# Calculated density of states near the Fermi level and maximum atomic spin moment of crystals that contain chromium

Here we look at 8 crystals that contain chromium. Their density of states near the Fermi level and maximum atomic spin moment, given in the table, come from calculations with PBE carried out in SIESTA. Before these calculations, the structures were relaxed with PBEsol, a different method. The mean atomic mass is fixed by the formula, so it is not among the calculated results.

```
crystal     structure  DOS within 0.2 eV of the Fermi level (states/eV per atom)  mean atomic mass (u)  max. spin moment of an atom (μB)
CrAlCo2       Heusler                                                        0.9                  49.2                             1.587
Nb2CrWN4         Amm2                                                        0.4                  59.7                             1.590
Nb3CrN4          C2/m                                                        0.5                  48.3                             2.237
Cr2GaCuSe6         R3                                                        0.3                  71.1                             2.757
CrSnBi2O6          R3                                                        0.2                  68.5                             2.860
CrFeIr4Ge2       R-3m                                                        0.8                 127.7                             2.989
CrPtTe4         P-3m1                                                        0.3                 126.2                             3.191
MnCrTe2         P-3m1                                                        0.6                  90.5                             3.891
```

Of all the crystals in the table, MnCrTe2 has the largest maximum atomic spin moment, 3.891 μB, and CrAlCo2 the smallest, 1.587 μB. As a rule, though not without exceptions, a larger maximum atomic spin moment goes together with a higher mean atomic mass in this table. MnCrTe2 and CrFeIr4Ge2 go against this tendency. MnCrTe2 has the larger maximum atomic spin moment (3.891 μB against 2.989 μB), yet its mean atomic mass is lower: 90.5 u against 127.7 u.